The table lists the band gap and electron affinity of 10 sheets that contain tin, calculated with r2SCAN+D3(BJ) in VASP.

```
crystal                    form  band gap (eV)  electron affinity (eV)
BaSnF4             single layer           4.58                     1.3
Sn3S2O4            single layer           3.39                     4.4
Sn3Se2S2O2         single layer           2.00                     4.6
SnS2        parallel, S over Sn           1.76                     5.3
Pt2Sn3S10              2 layers           1.73                     4.8
SnPbI6                 2 layers           1.07                     5.3
SnSe2                  2 layers           1.02                     5.3
HfSnS4             single layer           0.71                     6.2
ZrSnS4             single layer           0.66                     6.2
TiSn2Se6               2 layers           0.28                     5.7
```

Crystals with a larger band gap mostly have a smaller electron affinity. HfSnS4 does not follow this tendency: its band gap is larger than that of TiSn2Se6 (0.71 eV compared with 0.28 eV), yet its electron affinity is larger (6.2 eV compared with 5.7 eV).